Here we list work function and density of states near the Fermi level for 6 films that contain gold. The calculations used PBE and were run in Quantum ESPRESSO 7.5.

<table>
<tr><th>crystal</th><th>crystal structure</th><th>film</th><th>work function (eV)</th><th>DOS within 0.2 eV of the Fermi level (states/eV per atom)</th></tr>
<tr><td>Na3Au2Hg(001)</td><td>–</td><td>8 Å, Au at the surface</td><td>3.14</td><td>0.4</td></tr>
<tr><td>NbAu(110)</td><td>–</td><td>9 Å, Au at the surface</td><td>4.62</td><td>0.9</td></tr>
<tr><td>AuPt(10-10)</td><td>R-3m</td><td>4.1 Å</td><td>5.54</td><td>0.9</td></tr>
<tr><td>In4CoAu(11-20)</td><td>R-3m</td><td>4.5 Å</td><td>4.05</td><td>0.7</td></tr>
<tr><td>SrAu2(11-20)</td><td>P6/mmm</td><td>4.8 Å</td><td>4.41</td><td>0.3</td></tr>
<tr><td>GaAuGe(111)</td><td>–</td><td>7 Å, Ge at the surface</td><td>4.45</td><td>0.5</td></tr>
</table>

The table shows a trend. Where the density of states near the Fermi level is higher, the work function is mostly larger. Compare Na3Au2Hg(001) and SrAu2(11-20). Na3Au2Hg(001) has the higher density of states near the Fermi level, 0.4 states/eV per atom against 0.3 states/eV per atom. But its work function is smaller, 3.14 eV against 4.41 eV.